We computed maximum atomic spin moment and gap between filled and empty levels with HSE06@PBE in GPAW 26.7.0 for 13 point defects in crystals that contain oxygen, and the table gives the results. Before these calculations, the crystal structures were relaxed with a different method, LDA.

```
crystal,crystal structure,defect,max. spin moment of an atom (μB),gap between filled and empty levels (eV)
LiAsO3,R-3,"As vacancy, cell of 39 atoms",0.40,0.97
Y2O3,R-3c,"As-doped, cell of 30 atoms",0.27,1.20
LuAlO3,R32,16.7% P,0.28,1.38
LaYO3,P-3m1,"N-doped, cell of 30 atoms",0.22,1.60
LaYTa2O8,P2,"W-doped, cell of 24 atoms",0.62,1.67
ZrGeO4,F222,"As-doped, +1.5% biaxial strain in the (110) plane, cell of 30 atoms",0.30,1.79
CaZrO3,P3m1,"Zr vacancy, +2% biaxial strain in the (0001) plane, cell of 29 atoms",0.49,1.95
Ta2O5,Cmmm,"N-doped, cell of 28 atoms",0.26,2.14
SiO2,P3_121,"H interstitial, cell of 28 atoms",0.18,2.18
CaHf2O5,Cmcm,"N-doped, cell of 32 atoms",0.27,2.38
WO3,P-42_1m,"O interstitial, cell of 33 atoms",1.05,2.40
LiAlC2O6,R-3,"P-doped, cell of 40 atoms",0.32,2.48
SnO2,rutile,"12.5% N, +3% biaxial strain in the (001) plane",0.31,2.70
```

At one end of the gap between filled and empty levels range we find SnO2 with 12.5% N with 2.70 eV, and at the other end the As vacancy in LiAsO3 with 0.97 eV. The maximum atomic spin moment and the gap between filled and empty levels appear to vary independently across this table. A mean gap between filled and empty levels of 1.49 eV holds for the 3 crystals that contain yttrium, while the rest average 2.04 eV.